This table holds calculated values of the volume per atom and effective electron mass for 7 crystals of space group P4/nmm that contain fluorine. The calculations were done in SIESTA at the WC level. The mean atomic mass is not a calculated result. It follows directly from the chemical formula.

\begin{tabular}{lrrr}
\hline
crystal & volume per atom (Å³) & electron mass (mₑ) & mean atomic mass (u) \\
\hline
BaIF & 27.26 & 0.45 & 94.4 \\
BaCuTeF & 21.80 & 0.32 & 86.9 \\
BaBrF & 24.08 & 0.55 & 78.7 \\
BaCuSeF & 19.58 & 0.43 & 74.7 \\
BaCuSF & 18.27 & 0.50 & 63.0 \\
CaCdPF & 17.79 & 0.23 & 50.6 \\
CaClF & 16.80 & 0.70 & 31.5 \\
\hline
\end{tabular}

Among these crystals, CaClF has the largest effective electron mass, at 0.70 mₑ, and CaCdPF the smallest effective electron mass, at 0.23 mₑ. We find no clear connection between the effective electron mass and the mean atomic mass in these crystals. Consider BaCuSF 0.50 mₑ, BaCuSeF 0.43 mₑ, BaCuTeF 0.32 mₑ. Here a single element is replaced by the one below it in the same group, and each time the effective electron mass decreases. We should keep in mind that these results do not show whether each crystal can be made. Some are known only from calculations.